For 14 crystals that contain silicon, the mean nearest-neighbour distance, formation energy and density were calculated with PBE using CP2K. The values are given below. The column with the mean atomic mass is derived from the formula, not from the calculated results.

| crystal | mean atomic mass (u) | mean nearest-neighbour distance (Å) | formation energy (eV/atom) | density (g/cm³) |
|---|---|---|---|---|
| IrSi (CsCl type) | 110 | 2.596 | -0.1940 | 13.59 |
| CoPdPt6Si8 (Pm) | 98 | 2.405 | -0.6335 | 10.91 |
| Lu2Ru2SiGe (Pmn2_1) | 109 | 2.616 | -0.7456 | 10.16 |
| TaNiSi2 (Pmn2_1) | 74 | 2.432 | -0.3139 | 9.18 |
| HfSi3Ge2C2 (Cm) | 54 | 2.082 | 0.0378 | 5.98 |
| LaCuSi (P6_3/mmc) | 77 | 2.713 | -0.5930 | 5.85 |
| Si5Sn3C4 (P3m1) | 45 | 2.072 | 0.5916 | 4.51 |
| Si2As3PO14 (P1) | 27 | 1.675 | -1.4804 | 4.14 |
| SiSn2CO8 (C2) | 34 | 1.603 | -1.4613 | 3.98 |
| ZnAl2SiN4 (Pm) | 25 | 1.824 | -1.0623 | 3.96 |
| Si4Ge3Sn (R3m) | 56 | 2.431 | 0.1001 | 3.95 |
| Si8GeSn2C5 (Cm) | 37 | 2.019 | 0.4688 | 3.91 |
| Si6GeC3 (Cm) | 28 | 1.913 | 0.2984 | 3.18 |
| Li18Si3Ge5 (P3m1) | 22 | 2.570 | -0.3132 | 2.37 |

In terms of density, IrSi comes out on top with 13.59 g/cm³, and Li18Si3Ge5 at the bottom with 2.37 g/cm³. Where a crystal has a higher density than another, its mean atomic mass is in most cases higher as well. A counterexample is given by Si2As3PO14 and Si4Ge3Sn. Although Si2As3PO14 has the higher density (4.14 g/cm³ against 3.95 g/cm³), a lower mean atomic mass is obtained for it (27 u against 56 u). For Si4Ge3Sn, the mean atomic mass is higher than for Si2As3PO14, yet the density is lower. This follows from the volumes per atom, 23.57 Å³ for Si4Ge3Sn against 10.76 Å³ for Si2As3PO14: density is mean atomic mass divided by volume per atom, and the volume ratio exceeds the mass ratio.